Calculations with PBEsol, run in VASP, supply the elastic constant C11, longitudinal speed of sound and transverse speed of sound of the 12 crystals of three elements in the table. The formula alone determines the mean atomic mass, so this column is not a calculated result.

```
crystal                    C11 (GPa)  longitudinal speed of sound (km/s)  mean atomic mass (u)  transverse speed of sound (km/s)
AgAuI2 (R3m)                   53.01                               2.638                139.66                             0.987
LiCdBi (half-Heusler)          54.84                               2.980                109.44                             1.597
LiAgCl2 (P4/mmm)               63.36                               3.981                 46.43                             1.802
Cd4SeS3 (P-43m)                72.50                               4.029                 78.10                             1.838
Zn3Te2Se (P3m1)                92.66                               3.939                 88.39                             2.106
Al3As2P (I-4m2)               140.88                               6.347                 43.63                             3.554
YPtP (half-Heusler)           167.74                               4.151                104.99                             1.566
CsBiO3 (cubic perovskite)     192.58                               4.709                 77.98                             2.871
TiGeO3 (cubic perovskite)     344.13                               7.985                 33.70                             4.237
HfSiO4 (I4_1/amd)             441.30                               7.394                 45.10                             3.982
TiTa3N2 (P3m1)                442.56                               5.698                103.12                             3.062
AgIr2W (P4/mmm)               460.78                               4.633                169.04                             2.430
```

The longitudinal speed of sound and the elastic constant C11 mostly rise together in this table. One exception involves Al3As2P and AgIr2W. Although Al3As2P has the higher longitudinal speed of sound, with 6.347 km/s against 4.633 km/s, its elastic constant C11 of 140.88 GPa is lower than that of AgIr2W, 460.78 GPa. CsBiO3 and AgIr2W have nearly the same longitudinal speed of sound, 4.709 km/s and 4.633 km/s, but their elastic constant C11 differs clearly: 192.58 GPa against 460.78 GPa.